Distance to the site's neighbours and substitution energy of indium-doped crystals from calculation

For 11 indium-doped crystals, the table reports distance to the site's neighbours and substitution energy. All entries come from MACE-MPA-0+D3(BJ) calculations run in MACE 0.3.16.

| crystal | crystal structure | defect | mean distance to neighbours (Å) | substitution energy (eV) |
|---|---|---|---|---|
| CdGeAs2 | I-42d | In-doped, cell of 32 atoms | 2.6101 | -0.01 |
| ZnSnTe2 | R3m | In-doped, cell of 28 atoms | 2.7804 | 0.07 |
| TiSn3Se8 | P-3m1 | In-doped, cell of 36 atoms | 2.7422 | 0.22 |
| MgZn3Se2S2 | P3m1 | In-doped, cell of 32 atoms | 2.5855 | 0.44 |
| Mg2Zn3HgS6 | P3m1 | In-doped, cell of 36 atoms | 2.5184 | 0.52 |
| SiGe5 | P3m1 | In-doped, cell of 24 atoms | 2.5804 | 0.69 |
| SiGeO4 | I4_1md | In-doped, cell of 36 atoms | 2.0550 | 2.87 |
| MgAl2SiO6 | P-3m1 | In-doped, cell of 40 atoms | 2.1231 | 2.88 |
| Hf2SeS3 | P3m1 | In-doped, cell of 24 atoms | 2.6229 | 4.15 |
| Al2O3 | R-3c | In-doped, cell of 40 atoms | 2.1173 | 4.90 |
| ScTaSi2O8 | I-4m2 | In-doped, cell of 36 atoms | 1.9874 | 7.15 |

As a rule, though not always, the entries with a higher substitution energy show a smaller distance to the site's neighbours. In-doped Hf2SeS3 and In-doped Mg2Zn3HgS6 run against this tendency: In-doped Hf2SeS3 has the higher substitution energy of the two (4.15 eV against 0.52 eV), yet its distance to the site's neighbours is larger (2.6229 Å against 2.5184 Å). The comparison of In-doped TiSn3Se8 with In-doped CdGeAs2 runs against the tendency too: substitution energy is 0.22 eV for In-doped TiSn3Se8 and -0.01 eV for In-doped CdGeAs2, so In-doped TiSn3Se8 has the higher substitution energy, but distance to the site's neighbours is 2.7422 Å for In-doped TiSn3Se8 and 2.6101 Å for In-doped CdGeAs2, which makes it larger for In-doped TiSn3Se8.

The defects are neutral, and their energies are for atoms exchanged with the pure elements.